**Distance to the site's neighbours and change in volume per atom for a set of gold-doped crystals that contain germanium**

Calculated distance to the site's neighbours and change in volume per atom are tabulated for 10 gold-doped crystals that contain germanium. Calculations were done with PBEsol in the unnamed code.

```
crystal	crystal structure	defect	mean distance to neighbours (Å)	change in volume (%)
ZnCu2GeTe4	I-4	Au-doped, cell of 40 atoms	2.6660	0.191
Ge2Sn4Te3Se3	Pm	Au-doped, cell of 24 atoms	2.9313	-1.776
Ti2Pt2SiGe	P-4m2	Au-doped, cell of 48 atoms	2.5916	0.356
MgTiGeO5	Amm2	Au-doped, cell of 48 atoms	2.2971	1.905
MgGeO3	R-3	Au-doped, cell of 40 atoms	2.2706	2.510
GeO2	P4_2/mnm	Au-doped, cell of 24 atoms	2.0223	4.605
Pt2Ge	P-62m	Au-doped, cell of 27 atoms	2.8441	0.530
GeSn4Te5	I4	Au-doped, cell of 40 atoms	2.9059	-1.314
Mg2Ge	antifluorite	Au-doped, cell of 24 atoms	2.7625	-1.056
Pt2SiGe	Pm	Au-doped, cell of 32 atoms	2.7314	0.796
```

A larger distance to the site's neighbours mostly goes with a smaller change in volume per atom here. Compare Au-doped Pt2Ge (distance to the site's neighbours 2.8441 Å, change in volume per atom 0.530 %) with Au-doped ZnCu2GeTe4 (distance to the site's neighbours 2.6660 Å, change in volume per atom 0.191 %). Au-doped Pt2Ge has the larger distance to the site's neighbours, yet the larger change in volume per atom. Averaged over the 3 crystals that contain oxygen, the distance to the site's neighbours is 2.1967 Å. Over the remaining crystals it is 2.7761 Å.